Results for crystals that contain yttrium: minimum optical phonon frequency and refractive index

The table lists 8 crystals that contain yttrium with their minimum optical phonon frequency and refractive index, all calculated with r2SCAN in the unnamed code.

| crystal | min. optical phonon at Γ (cm⁻¹) | long-wavelength refractive index |
|---|---|---|
| YCuO2 (R-3m) | 127 | 2.152 |
| YSc3AlN5 (R3m) | 114 | 3.001 |
| YTaO4 (C2/c) | 114 | 2.071 |
| YClO (P4/nmm) | 99 | 1.995 |
| LaYO3 (P-3m1) | 71 | 2.080 |
| CsYO2 (P6_3/mmc) | -76 | 1.897 |
| LaYAl2O6 (R32) | -83 | 2.040 |
| YV2GaO8 (I-4) | -84 | 2.314 |

Knowing the minimum optical phonon frequency of a crystal in this set says little about its refractive index. Of the crystals in the table, YCuO2 has the highest minimum optical phonon frequency, 127 cm⁻¹, and YV2GaO8 the lowest, -84 cm⁻¹. Negative entries in the phonon table are the usual way of writing imaginary frequencies. An imaginary frequency means the structure, as given, is not stable.